**Films with (001) faces: calculated density of states near the Fermi level and work function**

The density of states near the Fermi level and work function of 6 films with (001) faces are listed below. They were computed with GPAW, using r2SCAN. All structures had first been relaxed with LDA.

| crystal | crystal structure | film | DOS within 0.2 eV of the Fermi level (states/eV per atom) | work function (eV) |
|---|---|---|---|---|
| Ru(001) | fcc | 7.5 Å | 1.33 | 4.939 |
| TiAl2(001) | – | 12 Å, Al at the surface | 0.42 | 4.343 |
| HfGe2(001) | Cmcm | 7.4 Å | 0.32 | 4.255 |
| NbSi2(001) | I4/mmm | 8.2 Å | 0.34 | 4.184 |
| Al5Cu(001) | – | 13 Å, Al at the surface | 0.35 | 4.175 |
| TiSiGe(001) | C2/c | 10.7 Å | 0.57 | 3.880 |

At the top of the range in work function stands Ru(001), with 4.939 eV. At the bottom stands TiSiGe(001), with 3.880 eV. For these crystals, the work function and the density of states near the Fermi level appear unrelated.